# Calculated band gap and maximum atomic spin moment of crystals that contain fluorine

Listed below are the band gap and maximum atomic spin moment of 9 crystals that contain fluorine. All values were obtained from r2SCAN calculations in VASP 6.6.1. Prior to these calculations, the crystal structures were relaxed with PBE.

| crystal | structure | band gap (eV) | max. spin moment of an atom (μB) |
|---|---|---|---|
| Rb2CrHgF6 | Fm-3m | 0.000 | 2.5 |
| HfNiF6 | Fm-3m | 3.353 | 1.8 |
| LiRuF6 | R-3 | 1.931 | 2.2 |
| K2ReCl2F4 | P4/mmm | 0.000 | 3.2 |
| K2FeAgF6 | Fm-3m | 1.182 | 4.2 |
| CoF3 | R-3c | 0.000 | 3.3 |
| V3C2F | P-4m2 | 0.000 | 1.3 |
| KCrF3 | C2/m | 0.928 | 3.7 |
| Na2VF6 | P-3m1 | 0.000 | 1.0 |

Of the crystals in the table, K2FeAgF6 has the largest maximum atomic spin moment (4.2 μB) and Na2VF6 the smallest maximum atomic spin moment (1.0 μB). No clear relation between the maximum atomic spin moment and the band gap is apparent in this table. The 3 crystals that contain potassium have a mean maximum atomic spin moment of 3.7 μB, compared with 2.0 μB for the others.